**Formation energy and minimum direct gap of crystals that contain magnesium from calculation**

For this numerical experiment the formation energy and minimum direct gap of 10 crystals that contain magnesium were calculated with LAK, using VASP, and the results are collected in the following table. Unlike the other columns, the mean atomic mass was not calculated but derived from the formula of each crystal.

<table>
<tr><th>crystal</th><th>structure</th><th>mean atomic mass (u)</th><th>formation energy (eV/atom)</th><th>minimum direct gap (eV)</th></tr>
<tr><td>KMgF3</td><td>cubic perovskite</td><td>24.08</td><td>-3.691</td><td>8.659</td></tr>
<tr><td>CsMgF3</td><td>cubic perovskite</td><td>42.84</td><td>-3.555</td><td>7.976</td></tr>
<tr><td>La2MgSiO6</td><td>R-3</td><td>42.62</td><td>-3.482</td><td>4.736</td></tr>
<tr><td>MgTi2O5</td><td>Cmcm</td><td>25.00</td><td>-3.349</td><td>3.364</td></tr>
<tr><td>BaMgC2O6</td><td>R-3m</td><td>28.17</td><td>-2.408</td><td>4.771</td></tr>
<tr><td>Mg3ZnSe4</td><td>P4/mmm</td><td>56.77</td><td>-1.106</td><td>1.469</td></tr>
<tr><td>MgZnTeSe</td><td>Pmm2</td><td>74.06</td><td>-0.942</td><td>2.056</td></tr>
<tr><td>MgZnSe2</td><td>R-3m</td><td>61.91</td><td>-0.887</td><td>1.341</td></tr>
<tr><td>Mg2ZnTe3</td><td>I-4m2</td><td>82.80</td><td>-0.839</td><td>2.432</td></tr>
<tr><td>MgGeN2</td><td>R-3m</td><td>31.24</td><td>-0.437</td><td>3.737</td></tr>
</table>

A general tendency emerges from the data, in that a smaller minimum direct gap is usually found in crystals with a higher formation energy. Not all crystals follow the trend, as MgGeN2 and Mg3ZnSe4 show. The formation energy is higher for MgGeN2 (-0.437 eV/atom versus -1.106 eV/atom), but the minimum direct gap of MgGeN2, 3.737 eV, is larger than that of Mg3ZnSe4, 1.469 eV. For the 4 crystals that contain zinc, the mean formation energy is -0.944 eV/atom, and for all other crystals in the table it is -2.820 eV/atom.